### Band gap, electron affinity, surface energy and ionisation energy of films with (11-20) faces: calculated values

The table lists the band gap, electron affinity, surface energy and ionisation energy of 11 films with (11-20) faces. I calculated all values with PBEsol in Quantum ESPRESSO.

| crystal | crystal structure | film | band gap (eV) | electron affinity (eV) | surface energy (J/m²) | ionisation energy (eV) |
|---|---|---|---|---|---|---|
| SnC(11-20) | P3m1 | 3.5 Å | 0.20 | 3.88 | 0.86 | 4.1 |
| GeSnTeSe(11-20) | R3m | 6.3 Å | 0.30 | 4.23 | 0.44 | 4.5 |
| Ga3Sb2P(11-20) | P3m1 | 8.3 Å | 0.72 | 4.04 | 0.52 | 4.8 |
| Al2Ga3Sb2As3(11-20) | R3m | 8.3 Å | 0.76 | 4.14 | 0.60 | 4.9 |
| GaIn3P4(11-20) | R3m | 6.1 Å | 0.52 | 4.75 | 0.73 | 5.3 |
| Sc2O3(11-20) | R3m | 10.2 Å | 3.80 | 1.50 | 0.81 | 5.3 |
| AlTlAsP(11-20) | P3m1 | 6.2 Å | 0.76 | 4.63 | 0.58 | 5.4 |
| AlGa2AsP2(11-20) | P3m1 | 3.9 Å | 1.80 | 3.81 | 0.68 | 5.6 |
| ZnCdO2(11-20) | P3m1 | 8.4 Å | 0.75 | 5.03 | 0.74 | 5.8 |
| LiAgF2(11-20) | P6_3/mmc | 4.4 Å | 1.94 | 4.18 | 0.57 | 6.1 |
| Al2O3(11-20) | R-3 | 7.2 Å | 3.58 | 3.70 | 1.85 | 7.3 |

The ionisation energy is highest for Al2O3(11-20) (7.3 eV) and lowest for SnC(11-20) (4.1 eV). The band gap and the ionisation energy tend to move together in this set: crystals with a larger band gap usually have a higher ionisation energy. An exception to this is Sc2O3(11-20). Its band gap (3.80 eV) is larger than that of ZnCdO2(11-20) (0.75 eV), yet its ionisation energy (5.3 eV) is lower than the 5.8 eV of ZnCdO2(11-20). Crystals that contain oxygen (3 of them) average 6.1 eV in ionisation energy, while the others average 5.1 eV.